This table gives mean nearest-neighbour distance, formation energy and density for 9 crystals that contain ruthenium. None of these values are measured. They come from LDA calculations carried out in GPAW.

```
crystal    structure  mean nearest-neighbour distance (Å)  formation energy (eV/atom)  density (g/cm³)
Al9AgIrRu       P4mm                                 2.68                       -0.25            6.137
In2Ru           Fddd                                 2.75                        0.00           10.518
Al2Ru           Fddd                                 2.55                       -0.69            6.391
NbRuN2          P2/m                                 2.09                       -0.58            9.512
RuS2        P6_3/mmc                                 2.34                       -0.31            5.527
Ga2Ru           Fddd                                 2.53                       -0.45            9.800
RuGe       CsCl type                                 2.58                       -0.29           10.927
NiRuSiGe      Pmn2_1                                 2.35                       -0.49            8.327
GaRu       CsCl type                                 2.57                       -0.32           10.827
```

In2Ru has the highest formation energy in the table (0.00 eV/atom), and Al2Ru the lowest (-0.69 eV/atom). The mean nearest-neighbour distance and the formation energy tend to go together in this table: a larger mean nearest-neighbour distance usually comes with a higher formation energy. The trend does not hold for Al2Ru and RuS2. The mean nearest-neighbour distance is 2.55 Å for Al2Ru and 2.34 Å for RuS2, while the formation energy is -0.69 eV/atom and -0.31 eV/atom respectively, so the formation energy of Al2Ru is lower. With mean nearest-neighbour distances of 2.55 Å and 2.57 Å, Al2Ru and GaRu are hardly different in this respect. Their formation energies, -0.69 eV/atom and -0.32 eV/atom, are clearly apart. Down the group, the formation energy rises steadily: Al2Ru -0.69 eV/atom, Ga2Ru -0.45 eV/atom, In2Ru 0.00 eV/atom.